Films with (110) faces: calculated mean nearest-neighbour distance and surface energy

Using MACE 0.3.16 with MACE-MPA-0, I obtained mean nearest-neighbour distance and surface energy for 9 films with (110) faces. These are listed in the table.

| crystal | crystal structure | film | mean nearest-neighbour distance (Å) | surface energy (J/m²) |
|---|---|---|---|---|
| NbCrO4(110) | I4_1md | 7.0 Å | 1.93 | 1.087 |
| NbC(110) | zinc blende | 6.8 Å | 2.03 | 1.805 |
| CoNi(110) | P4/mmm | 8.6 Å | 2.43 | 2.445 |
| NiIrSiGe(110) | Pmm2 | 4.5 Å | 2.43 | 0.826 |
| Al2CuRu(110) | Cmme | 8.6 Å | 2.52 | 1.591 |
| InP(110) | zinc blende | 6.3 Å | 2.54 | 0.571 |
| AlPt(110) | CsCl type | 6.5 Å | 2.62 | 0.858 |
| PbS(110) | rock salt | 6.3 Å | 2.92 | 0.477 |
| CsI(110) | CsCl type | 16.5 Å | 4.03 | 0.142 |

I find the largest mean nearest-neighbour distance for CsI(110) (4.03 Å) and the smallest for NbCrO4(110) (1.93 Å). Sorting by mean nearest-neighbour distance shows a tendency: the crystals with a larger mean nearest-neighbour distance mostly have a lower surface energy. This does not hold for CoNi(110) and NbCrO4(110). Although CoNi(110) has the larger mean nearest-neighbour distance (2.43 Å against 1.93 Å), its surface energy of 2.445 J/m² is higher than that of NbCrO4(110), 1.087 J/m².